Calculations with PBE in VASP 6.6.1 gave the density and net spin moment per atom listed here. The table holds 11 crystals of space group P4/mmm. Mean atomic mass comes from the formula alone. No calculation is needed.

```
crystal    density (g/cm³)  mean atomic mass (u)  net moment per atom (μB)
Sr2MnCrO6             5.51                 37.82                     0.500
VMoN2                 7.58                 43.73                     0.125
Mn6Ni2CN              6.97                 47.30                     1.712
MnPdO2                7.11                 48.34                     0.000
Mn6GaCdC2             7.56                 53.58                     1.114
NiSnPF                5.43                 56.84                     0.195
KGdRu2S6              4.83                 59.08                     0.661
FeCo2SnC              8.85                 60.89                     0.477
Sr2MnHgO4             5.81                 61.85                     0.000
BaRu2PbO6             8.22                 64.27                     0.307
Co4CuPd               7.52                 67.62                     1.321
```

Density does not tell us much about net spin moment per atom here. There is no clear pattern. 3 crystals here contain carbon. Their mean net spin moment per atom is 1.101 μB. For the others, it is 0.389 μB.